**Computed elastic constant C44 and lattice parameter c for a set of crystals with the hcp structure**

Each row gives the elastic constant C44 and lattice parameter c of one of 8 crystals with the hcp structure, as calculated with MEAM in LAMMPS 22 Jul 2025.

| crystal | C44 (GPa) | c (Å) |
|---|---|---|
| Mg | 17 | 5.1971 |
| Li | 4 | 5.0824 |
| Al | 27 | 4.7951 |
| Ti | 42 | 4.6874 |
| Pt | 67 | 4.5634 |
| Pd | 40 | 4.5300 |
| Ni | 75 | 4.0916 |
| Co | 69 | 4.0757 |

Elastic constant C44 ranges from 4 GPa for Li to 75 GPa for Ni. Elastic constant C44 and lattice parameter c tend to move in opposite directions in this table. Mg goes against this: its elastic constant C44 is higher than that of Li (17 GPa against 4 GPa), yet its lattice parameter c is larger (5.1971 Å against 5.0824 Å).